We calculate band gap and effective electron mass for 10 crystals that contain oxygen with GLLB-SC, using GPAW 26.7.0, and list them below. Structure relaxation precedes these calculations and uses LDA.

| crystal | structure | band gap (eV) | electron mass (mₑ) |
|---|---|---|---|
| Li2NbBiO6 | R3 | 3.380 | 0.824 |
| CaTiO3 | P4mm | 4.405 | 0.793 |
| BaTiO3 | P4mm | 3.903 | 0.764 |
| BaTiO3 | cubic perovskite | 3.864 | 0.738 |
| SrTiO3 | P4mm | 4.023 | 0.712 |
| Si2SnO6 | C2 | 6.555 | 0.625 |
| SiO2 | P3_221 | 9.969 | 0.534 |
| Si2N2O | Cmc2_1 | 8.182 | 0.478 |
| TiPbO4 | Cmmm | 2.615 | 0.353 |
| GaInO3 | P6_3/mmc | 3.823 | 0.270 |

Of all entries, Li2NbBiO6 has the largest effective electron mass, 0.824 mₑ, and GaInO3 the smallest, 0.270 mₑ. The effective electron mass and the band gap show no clear relation here.